The table lists lattice thermal conductivity at 300 K, minimum optical phonon frequency and band gap for 6 crystals that contain magnesium. All values were calculated with PBEsol in VASP.

<table>
<tr><th>crystal</th><th>structure</th><th>lattice thermal conductivity at 300 K (W/(m K))</th><th>min. optical phonon at Γ (cm⁻¹)</th><th>band gap (eV)</th></tr>
<tr><td>Mg2TeSe</td><td>P3m1</td><td>7.98</td><td>45.3</td><td>1.7</td></tr>
<tr><td>Mg2GaIn3O8</td><td>R-3m</td><td>16.33</td><td>85.1</td><td>2.0</td></tr>
<tr><td>Mg2SeS</td><td>I-42d</td><td>10.67</td><td>86.0</td><td>2.8</td></tr>
<tr><td>Mg3Cd2O5</td><td>Immm</td><td>7.87</td><td>89.2</td><td>1.4</td></tr>
<tr><td>Mg6ZnO7</td><td>I4/mmm</td><td>20.83</td><td>109.9</td><td>2.8</td></tr>
<tr><td>MgGa2O4</td><td>spinel</td><td>21.23</td><td>132.6</td><td>3.3</td></tr>
</table>

Of all entries, MgGa2O4 has the largest band gap (3.3 eV) and Mg3Cd2O5 the smallest (1.4 eV). Where the lattice thermal conductivity at 300 K is higher, the band gap is usually larger as well. The trend is not followed by Mg2GaIn3O8 and Mg2SeS. The lattice thermal conductivity at 300 K of Mg2GaIn3O8 is higher (16.33 W/(m K), against 10.67 W/(m K) for Mg2SeS), while the band gap of Mg2GaIn3O8, at 2.0 eV, is smaller than the 2.8 eV of Mg2SeS.